Using the unnamed code with r2SCAN, the work function and maximum atomic spin moment were calculated for 14 films with (100) faces, and the table below gives the values. Prior to the calculations reported here, each structure was relaxed with PBEsol.

| crystal | crystal structure | film | work function (eV) | max. spin moment of an atom (μB) |
|---|---|---|---|---|
| MnGaNi2(100) | I4/mmm | 7.5 Å | 4.464 | 4.04 |
| Mn2Fe3Co4Ni6(100) | – | 11 Å, Mn at the surface | 4.210 | 3.82 |
| Mn2PtRuP2(100) | Pmn2_1 | 7.3 Å | 4.818 | 3.56 |
| Mn2Fe2Co(100) | C2/m | 17.2 Å | 4.043 | 3.52 |
| FeNi3(100) | I4/mmm | 7.0 Å | 4.696 | 3.22 |
| YMnAl(100) | P4/nmm | 6.3 Å | 3.495 | 3.04 |
| Mn5Fe3Os2B10(100) | – | 7 Å, Os at the surface | 4.888 | 2.91 |
| CoCu2(100) | C2/m | 18.4 Å | 4.882 | 1.94 |
| V2SO3(100) | – | 9 Å, S at the surface | 6.107 | 1.14 |
| VO2(100) | P4_2/mnm | 9.1 Å | 5.956 | 1.11 |
| Sr2HfRuO6(100) | I4/m | 11.2 Å | 4.282 | 1.07 |
| Ni5Pd(100) | – | 8 Å, Ni at the surface | 4.250 | 0.97 |
| Ni3PdPt2(100) | – | 8 Å, Pt at the surface | 5.374 | 0.95 |
| ThCo2Si2(100) | I4/mmm | 4.0 Å | 4.121 | 0.00 |

The work function spans from 3.495 eV for YMnAl(100) up to 6.107 eV for V2SO3(100). Judging from these values, work function and maximum atomic spin moment are not related in any evident manner.

A mean work function of 5.448 eV is found for the 3 crystals that contain oxygen, compared with 4.476 eV for the others. Close in work function (4.818 eV and 4.882 eV), the crystals Mn2PtRuP2(100) and CoCu2(100) are far apart in maximum atomic spin moment, at 3.56 μB and 1.94 μB.